Crystals of space group P3m1 and their volume per atom and density

We calculated the volume per atom and density of 15 crystals of space group P3m1 at the PET-MAD-S 1.6 level with UPET 0.3.1. The values are listed in the table below. Unlike the other columns, the mean atomic mass is obtained from the formula alone and not from the calculations.

| crystal | mean atomic mass (u) | volume per atom (Å³) | density (g/cm³) |
|---|---|---|---|
| BeSiN2 | 16.28 | 8.38 | 3.227 |
| Al2GaAsP2 | 43.43 | 21.24 | 3.395 |
| ZrSi7C8 | 23.99 | 11.06 | 3.603 |
| Al8Sb3As3P2 | 54.24 | 24.65 | 3.654 |
| CaLiGaAs2 | 53.32 | 21.27 | 4.163 |
| MgZnO2 | 30.42 | 11.79 | 4.285 |
| Si4GeSn3 | 67.64 | 25.85 | 4.345 |
| YAl2GaN4 | 33.58 | 12.44 | 4.484 |
| AlGa2As3 | 65.20 | 22.85 | 4.739 |
| SiSn7 | 107.38 | 33.41 | 5.337 |
| Ga4As3N | 64.71 | 19.78 | 5.433 |
| AlGaBi2 | 128.67 | 32.24 | 6.627 |
| Pd7Si2Ge2 | 86.03 | 15.86 | 9.006 |
| TaAl2W | 104.69 | 16.30 | 10.664 |
| TaC | 96.48 | 13.97 | 11.465 |

On the whole, the volume per atom tends to be larger where the mean atomic mass is higher. A comparison of TaAl2W and Al8Sb3As3P2 runs against this tendency. TaAl2W has the higher mean atomic mass of the two (104.69 u against 54.24 u), while its volume per atom (16.30 Å³) is smaller than that of Al8Sb3As3P2 (24.65 Å³). TaC and CaLiGaAs2 also run counter to the trend: although the mean atomic mass of TaC is higher (96.48 u compared with 53.32 u), its volume per atom, at 13.97 Å³, is smaller than that of CaLiGaAs2, at 21.27 Å³. A mean volume per atom of 13.53 Å³ is found for the 3 crystals that contain nitrogen, and a mean of 20.87 Å³ for all others.